For 6 point defects in crystals that contain sulfur, gap between filled and empty levels and maximum atomic spin moment were calculated with LDA in GPAW. The table sums up what came out.

```
crystal,crystal structure,defect,gap between filled and empty levels (eV),max. spin moment of an atom (μB)
Ag3SbS3,R3c,"Ti-doped, cell of 28 atoms",0.11,0.5
Ga2CS,R3m,"Ga vacancy (3-fold site), cell of 27 atoms",0.00,0.1
Na2SO4,Fddd,16.7% V,0.00,0.1
K2PtS2,Immm,"Fe-doped, cell of 35 atoms",0.40,1.7
S,P3_121,"Br-doped, +1.5% biaxial strain in the (0001) plane, cell of 24 atoms",0.24,0.2
WS2,–,"W-on-S antisite, sheet, cell of 36 atoms",0.10,1.1
```

Sorting by gap between filled and empty levels mostly sorts by maximum atomic spin moment as well: crystals with a larger gap between filled and empty levels generally show a larger maximum atomic spin moment. Br-doped S goes against this: its gap between filled and empty levels is larger than that of the W-on-S antisite in WS2 (0.24 eV against 0.10 eV), yet its maximum atomic spin moment is smaller (0.2 μB against 1.1 μB).